**Table of bulk modulus and longitudinal speed of sound for crystals of space group P-43m**

For 8 crystals of space group P-43m, we calculated the bulk modulus and longitudinal speed of sound with SevenNet-l3i5 in SevenNet, and the results are gathered in the table below. The mean atomic mass follows from the formula and does not depend on the calculations.

```
crystal  mean atomic mass (u)  bulk modulus (GPa)  longitudinal speed of sound (km/s)
In4As3P                 89.38                49.2                                 4.0
In4P3N                  70.78                60.3                                 4.4
Ga4P3N                  48.23                85.7                                 5.4
Sc3GaN4                 32.58               148.5                                 7.4
Ti3SiC4                 27.47               164.1                                 7.6
Al4P3N                  26.86               104.7                                 7.8
AlB3P4                  22.91               186.9                                10.1
B4P3N                   18.77               157.9                                10.3
```

Ordering by longitudinal speed of sound gives the opposite sequence to ordering by mean atomic mass, and this holds for every crystal here. For the longitudinal speed of sound, the two extremes are B4P3N, at 10.3 km/s, and In4As3P, at 4.0 km/s.